Elastic constant C11 and elastic constant C44 across crystals of three elements

I ran MACE-MPA-0 calculations in MACE for 11 crystals of three elements. The table gives their elastic constant C11 and elastic constant C44.

```
crystal            C11 (GPa)  C44 (GPa)
VReB4 (P-6m2)          432.3      154.1
Cd2SbI (R-3m)           39.3        3.3
MnCuAg2 (P4/mmm)       127.1       63.9
Al5RuW2 (P4/mmm)       206.4       79.2
Lu3GaN4 (Pm-3m)        370.8      121.0
Ga3In5Pd4 (P-43m)       89.6       18.5
FeCoPd2 (I-4m2)        206.6       97.3
Si5SnC6 (P3m1)         389.4      107.2
ScAlO3 (P3m1)          293.0       26.9
ZrV2Si2 (I4/mmm)       140.9       96.7
Mg3CdO4 (P-4m2)        169.2       55.2
```

Crystals with a higher elastic constant C11 mostly have a higher elastic constant C44 as well. It is a tendency, not a strict rule. ScAlO3 is one case that doesn't fit. Its elastic constant C11 of 293.0 GPa is higher than the 140.9 GPa of ZrV2Si2. Its elastic constant C44 of 26.9 GPa is lower than the 96.7 GPa of ZrV2Si2. VReB4 comes out with the highest elastic constant C44, 154.1 GPa. At the other end is Cd2SbI, with 3.3 GPa.